Comparing surface energy and mean nearest-neighbour distance across films with (010) faces

This table covers 10 films with (010) faces. For each one it gives the surface energy and mean nearest-neighbour distance. We calculated these with PET-OMAD-S, using UPET 0.3.1.

```json
[
  {"crystal": "W5Mo(010)", "crystal structure": "Cmmm", "film": "9.0 Å", "surface energy (J/m²)": 3.40, "mean nearest-neighbour distance (Å)": 2.66},
  {"crystal": "TiRe(010)", "crystal structure": "Cmmm", "film": "9.1 Å", "surface energy (J/m²)": 2.58, "mean nearest-neighbour distance (Å)": 2.61},
  {"crystal": "Ru2P(010)", "crystal structure": "Pnma", "film": "3.8 Å", "surface energy (J/m²)": 2.37, "mean nearest-neighbour distance (Å)": 2.33},
  {"crystal": "W2Si3Ge(010)", "crystal structure": "Cmmm", "film": "4.0 Å", "surface energy (J/m²)": 2.21, "mean nearest-neighbour distance (Å)": 2.56},
  {"crystal": "HfSi(010)", "crystal structure": "Pnma", "film": "5.6 Å", "surface energy (J/m²)": 1.98, "mean nearest-neighbour distance (Å)": 2.53},
  {"crystal": "MgZnO2(010)", "crystal structure": "C2/m", "film": "7.5 Å", "surface energy (J/m²)": 1.92, "mean nearest-neighbour distance (Å)": 2.04},
  {"crystal": "HfTa2C3(010)", "crystal structure": "Immm", "film": "6.7 Å", "surface energy (J/m²)": 1.80, "mean nearest-neighbour distance (Å)": 2.19},
  {"crystal": "TiPdSi2(010)", "crystal structure": "Pmc2_1", "film": "14.3 Å", "surface energy (J/m²)": 1.47, "mean nearest-neighbour distance (Å)": 2.43},
  {"crystal": "GaAlAs2(010)", "crystal structure": "Pmc2_1", "film": "6.9 Å", "surface energy (J/m²)": 0.68, "mean nearest-neighbour distance (Å)": 2.41},
  {"crystal": "Pb3TeSe2(010)", "crystal structure": "C2/c", "film": "19.8 Å", "surface energy (J/m²)": 0.38, "mean nearest-neighbour distance (Å)": 3.00}
]
```

The largest mean nearest-neighbour distance belongs to Pb3TeSe2(010), with 3.00 Å. The smallest mean nearest-neighbour distance belongs to MgZnO2(010), with 2.04 Å. In this table, the mean nearest-neighbour distance and the surface energy do not seem to be related.